## Calculated shear modulus, Poisson's ratio and volume per atom of crystals that contain selenium

This table gives the shear modulus, Poisson's ratio and volume per atom of 12 crystals that contain selenium as calculated with r2SCAN in VASP 6.6.1. The mean atomic mass is given for reference and is obtained from the formula alone.

```
crystal       structure  shear modulus (GPa)  mean atomic mass (u)  Poisson's ratio  volume per atom (Å³)
BeSe          NiAs type                   20                  44.0            0.401                14.832
MnSe        zinc blende                   14                  67.0            0.384                25.998
CdSe           wurtzite                   15                  95.7            0.370                28.932
MgHg2Te2Se         P3m1                   13                 126.6            0.357                32.772
MgCd2Te2Se         P3m1                   15                  97.2            0.347                32.405
TlCuSe2           P-4m2                   19                 106.5            0.343                25.753
K8Se3S            Pm-3m                    9                  48.5            0.291                36.787
Pb4TeSe2S          Pmmm                   29                 143.3            0.267                29.907
Pb4TeSe3           Cmmm                   28                 149.2            0.257                30.809
VSe                Cmcm                   52                  65.0            0.248                18.465
GePbSe2          P4/mmm                   36                 109.4            0.246                26.017
Ca2SeS           P4/mmm                   38                  47.8            0.219                24.723
```

No crystal here exceeds BeSe in Poisson's ratio, which reaches 0.401, and none falls below Ca2SeS, which comes to 0.219. In most pairs of crystals, the one with the higher shear modulus has the lower Poisson's ratio. BeSe and K8Se3S go against this tendency: BeSe has the higher shear modulus (20 GPa against 9 GPa), yet its Poisson's ratio is higher, 0.401 against 0.291. Averaged over the 3 crystals that contain lead, the Poisson's ratio is 0.257, and over the remaining ones it is 0.329.